**Crystals that contain rhodium: density of states near the Fermi level and density**

Below are PBEsol results for 14 crystals that contain rhodium. The calculations were run in GPAW and give the density of states near the Fermi level and density of each crystal.

```
crystal   structure  DOS within 0.2 eV of the Fermi level (states/eV per atom)  density (g/cm³)
CaRh2Si2     I4/mmm                                                      0.323              6.1
RhGe       wurtzite                                                      0.488              7.2
Al5RhW2      P4/mmm                                                      0.640              8.5
AlCoCuRh      F-43m                                                      1.032              8.6
LaRh2Ge2     I4/mmm                                                      0.539              8.9
Fe2CoRh        Cmmm                                                      0.943              9.4
CuRhAs        P-62m                                                      0.474              9.4
Nb2GaRh        Pmmm                                                      0.605              9.6
RhTe      NiAs type                                                      0.617              9.8
Ni2Rh     CdI2 type                                                      1.576             10.4
NbAg2Rh      P4/mmm                                                      1.031             10.6
NiCu2Rh2       Immm                                                      1.388             10.6
Rh2IrSn      I4/mmm                                                      1.176             14.2
AgRhIr2        P3m1                                                      0.950             17.0
```

The density of states near the Fermi level of Ni2Rh is the highest in this set, at 1.576 states/eV per atom. At the other end, CaRh2Si2 has a density of states near the Fermi level of 0.323 states/eV per atom. Sorting by density roughly sorts the crystals by density of states near the Fermi level as well. Where the density is higher, the density of states near the Fermi level is usually higher.

The trend does not hold for RhTe and AlCoCuRh. RhTe has a higher density than AlCoCuRh (9.8 g/cm³ and 8.6 g/cm³). Its density of states near the Fermi level of 0.617 states/eV per atom is still lower than the 1.032 states/eV per atom of AlCoCuRh. The tendency also fails for AgRhIr2 compared with Ni2Rh. The density is 17.0 g/cm³ for AgRhIr2 and 10.4 g/cm³ for Ni2Rh, so AgRhIr2 has the higher density. The density of states near the Fermi level is 0.950 states/eV per atom for AgRhIr2 and 1.576 states/eV per atom for Ni2Rh, so that of AgRhIr2 is lower. In density, Ni2Rh and NbAg2Rh are almost the same, with 10.4 g/cm³ and 10.6 g/cm³. In density of states near the Fermi level, they differ markedly, with 1.576 states/eV per atom and 1.031 states/eV per atom.